This table gives the maximum zone-centre phonon frequency without LO shift and elastic constant C33 of 8 crystals of space group I4mm. The figures were calculated, using PET-OMat-S within UPET 0.3.1.

| crystal | max. phonon at Γ, no LO shift (cm⁻¹) | C33 (GPa) |
|---|---|---|
| YInAg | 136 | 85 |
| YSc2In2N5 | 595 | 257 |
| AlCuRu | 295 | 199 |
| Co3NiRu | 238 | 259 |
| NiRuSi3 | 417 | 270 |
| Ni4Pd3SiGe4 | 317 | 241 |
| GaCuSn | 135 | 74 |
| Ti2VSi5Ge | 320 | 235 |

The elastic constant C33 ranges from 74 GPa for GaCuSn up to 270 GPa for NiRuSi3. There is a tendency, rather than a strict rule, for a higher maximum zone-centre phonon frequency without LO shift to accompany a higher elastic constant C33. The trend does not hold for Ti2VSi5Ge and Co3NiRu. Although the maximum zone-centre phonon frequency without LO shift of Ti2VSi5Ge is higher (320 cm⁻¹ against 238 cm⁻¹), its elastic constant C33 of 235 GPa is lower than the 259 GPa of Co3NiRu. Averaged over the 3 crystals that contain nickel, the elastic constant C33 is 257 GPa. For the remaining crystals it is 170 GPa.